**Calculated defect formation energy, maximum shift of a host atom and outward shift of the neighbours of mercury vacancies**

Using the unnamed code, PBE calculations were carried out for 7 mercury vacancies. The table holds their calculated defect formation energy, maximum shift of a host atom and outward shift of the neighbours.

| crystal | crystal structure | defect | defect formation energy (eV) | max. shift of a host atom (Å) | mean outward shift of neighbours (Å) |
|---|---|---|---|---|---|
| Hg4GeSnSe8 | C2 | Hg vacancy (site 3 of 3), cell of 27 atoms | 1.298 | 1.22 | -0.309 |
| Cs2HgPdI6 | I4/mmm | Hg vacancy, cell of 39 atoms | 1.394 | 0.65 | 0.649 |
| HgS | P6_3mc | Hg vacancy (site 3 of 3), cell of 35 atoms | 2.100 | 0.24 | -0.093 |
| AlInHgSe2S2 | C2 | Hg vacancy, cell of 34 atoms | 2.572 | 0.33 | -0.232 |
| Cd2Hg3Te3Se2 | Cm | Hg vacancy (site 3 of 3), cell of 29 atoms | 1.768 | 0.31 | -0.276 |
| Hg2TeS | P-4m2 | Hg vacancy, −0.5% biaxial strain in the (001) plane, cell of 31 atoms | 1.471 | 0.39 | -0.194 |
| HgSnCO | R3m | Hg vacancy, cell of 63 atoms | 2.119 | 0.28 | 0.210 |

- Across the table, the defect formation energy ranged from 1.298 eV for the Hg vacancy in Hg4GeSnSe8 to 2.572 eV for the Hg vacancy in AlInHgSe2S2.
- Where the maximum shift of a host atom was larger, the defect formation energy was usually lower.
- An exception appeared between the Hg vacancy in AlInHgSe2S2 and the Hg vacancy in HgS. The maximum shift of a host atom was 0.33 Å for the Hg vacancy in AlInHgSe2S2 and 0.24 Å for the Hg vacancy in HgS, but the defect formation energy was 2.572 eV and 2.100 eV, so the defect formation energy of the Hg vacancy in AlInHgSe2S2 was higher.
- The 3 crystals that contain sulfur had a mean defect formation energy of 2.048 eV. The others had a mean of 1.645 eV.

The defect energies assumed neutral defects and exchange of atoms with the pure elements.